Values of electron affinity, minimum direct gap and ionisation energy for films with (11-20) faces

The following table covers 15 films with (11-20) faces. It shows their calculated electron affinity, minimum direct gap and ionisation energy, obtained with LDA in GPAW. Before these calculations, each structure had been relaxed with r2SCAN.

```
crystal,crystal structure,film,electron affinity (eV),minimum direct gap (eV),ionisation energy (eV)
KClO3(11-20),R3m,17.1 Å,1.26,5.21,6.5
Cs2PtC2(11-20),P-3m1,11.5 Å,1.40,1.03,2.2
AlBN2(11-20),P3m1,7.1 Å,2.74,2.55,5.3
MgZnO2(11-20),P-6m2,3.5 Å,3.66,2.84,5.2
MgCd2Te2Se(11-20),P3m1,4.5 Å,3.71,2.18,5.9
AlGaSbAs(11-20),R3m,4.2 Å,3.73,1.63,5.3
MgZnTe2(11-20),R3m,8.8 Å,3.74,1.99,5.7
Ga3AlAs4(11-20),P3m1,10.0 Å,4.01,1.31,5.3
Al3BiSbAs(11-20),P3m1,8.6 Å,4.06,1.08,4.8
InAlSb2(11-20),P3m1,8.9 Å,4.12,1.24,5.1
AlGa2Sb2As(11-20),P3m1,8.5 Å,4.22,0.89,5.0
Cd2HgTe2Se(11-20),P3m1,9.0 Å,4.49,0.99,5.5
SbAs(11-20),R3m,6.1 Å,4.50,0.90,5.0
Hg2TeS(11-20),R3m,8.8 Å,4.73,0.70,5.4
AlGa4As5(11-20),R3m,6.0 Å,4.94,0.52,5.2
```

The largest electron affinity in this set belongs to AlGa4As5(11-20), and the smallest electron affinity belongs to KClO3(11-20). Their values are 4.94 eV and 1.26 eV. For most crystals here, the electron affinity and the minimum direct gap change in opposite directions. A larger electron affinity usually comes with a smaller minimum direct gap. The tendency does not hold everywhere. Take MgZnTe2(11-20) and Cs2PtC2(11-20). The electron affinity of MgZnTe2(11-20) is 3.74 eV and that of Cs2PtC2(11-20) is 1.40 eV, so MgZnTe2(11-20) has the larger electron affinity. Even so, the minimum direct gap of MgZnTe2(11-20) is larger than that of Cs2PtC2(11-20), 1.99 eV compared with 1.03 eV.